### Crystals that contain molybdenum: mean nearest-neighbour distance, transverse speed of sound, Poisson's ratio and shear modulus

The table below lists mean nearest-neighbour distance, transverse speed of sound, Poisson's ratio and shear modulus for 18 crystals that contain molybdenum, calculated with PBEsol in the unnamed code.

```
crystal            mean nearest-neighbour distance (Å)  transverse speed of sound (km/s)  Poisson's ratio  shear modulus (GPa)
W3Mo (Fm-3m)                                     2.727                              2.94           0.2945                  149
NbMo (CsCl type)                                 2.767                              3.02           0.3321                   88
WMo (P4/nmm)                                     2.718                              3.06           0.2994                  140
WMo (CsCl type)                                  2.720                              3.10           0.2952                  144
WMo3 (Fm-3m)                                     2.716                              3.21           0.3034                  131
TiTaMo2Si4 (Pmm2)                                2.552                              3.49           0.2916                   91
Ti3Al2Mo (P-3m1)                                 2.673                              3.67           0.2939                   70
WMoN2 (P-6m2)                                    2.161                              3.69           0.3036                  174
Ti3MoSi4 (Pmm2)                                  2.604                              3.97           0.2864                   79
TaMoN2 (P-6m2)                                   2.191                              4.03           0.2683                  200
Al4CuMo (I4/mmm)                                 2.573                              4.10           0.2347                   72
MoSiC2 (R3m)                                     1.923                              4.28           0.3084                   98
NbMoN2 (P-31m)                                   2.184                              4.66           0.2708                  192
NbMoN2 (P-6m2)                                   2.182                              4.79           0.2626                  201
NbMo2N3 (P6_322)                                 2.175                              4.94           0.2489                  220
Nb5MoN6 (P-31m)                                  2.202                              4.95           0.2452                  208
NbMo3CN3 (P3m1)                                  2.169                              5.31           0.2206                  252
VMoN2 (P-6m2)                                    2.090                              5.53           0.2294                  243
```

On the whole, the mean nearest-neighbour distance falls as the transverse speed of sound rises: where the transverse speed of sound is higher, the mean nearest-neighbour distance is mostly smaller. Nb5MoN6 and WMoN2 go against this tendency. Nb5MoN6 has the higher transverse speed of sound (4.95 km/s against 3.69 km/s), yet its mean nearest-neighbour distance is larger (2.202 Å against 2.161 Å). Of all entries, NbMo shows the largest mean nearest-neighbour distance (2.767 Å) and MoSiC2 the smallest (1.923 Å).